Bismuth-doped crystals that contain oxygen: distance to the site's neighbours, maximum gap near the Fermi level and change in volume per atom

The table lists the distance to the site's neighbours, maximum gap near the Fermi level and change in volume per atom of 10 bismuth-doped crystals that contain oxygen, all calculated with PBEsol in VASP.

\begin{tabular}{lrrrrr}
\hline
crystal & crystal structure & defect & mean distance to neighbours (Å) & max. gap near the Fermi level (eV) & change in volume (\%) \\
\hline
MgFe2SnO6 & R3 & Bi-doped, cell of 40 atoms & 2.297 & 0.55 & 3.43 \\
PbTiO3 & P4mm & Bi-doped, cell of 30 atoms & 2.540 & 1.96 & -0.59 \\
ZnBeO2 & I-42d & Bi-doped, cell of 32 atoms & 2.220 & 1.70 & 5.11 \\
HfSnO4 & Cmmm & Bi-doped, +3\% biaxial strain in the (001) plane, cell of 24 atoms & 2.229 & 1.49 & 1.65 \\
La3FeO6 & R3 & Bi-doped, cell of 40 atoms & 2.353 & 0.51 & -0.41 \\
HfSn3O8 & P2/m & Bi-doped, cell of 24 atoms & 2.200 & 1.12 & 3.06 \\
ZrTiO4 & I-4m2 & Bi-doped, cell of 30 atoms & 2.196 & 1.24 & 4.50 \\
ZrTi2Pb3O9 & P4mm & Bi-doped, cell of 30 atoms & 2.329 & 1.92 & -0.05 \\
MgZnO2 & P3m1 & Bi-doped, cell of 32 atoms & 2.221 & 1.42 & 4.95 \\
WO3 & P-42\_1m & Bi-doped, cell of 32 atoms & 2.040 & 1.34 & 2.70 \\
\hline
\end{tabular}

Bi-doped PbTiO3 has the largest maximum gap near the Fermi level in the table, 1.96 eV, and Bi-doped La3FeO6 has the smallest maximum gap near the Fermi level, 0.51 eV. We see no clear link between the distance to the site's neighbours and the maximum gap near the Fermi level here. Splitting the table, we find a mean maximum gap near the Fermi level of 1.71 eV among the 3 crystals that contain titanium and 1.16 eV among the remaining ones.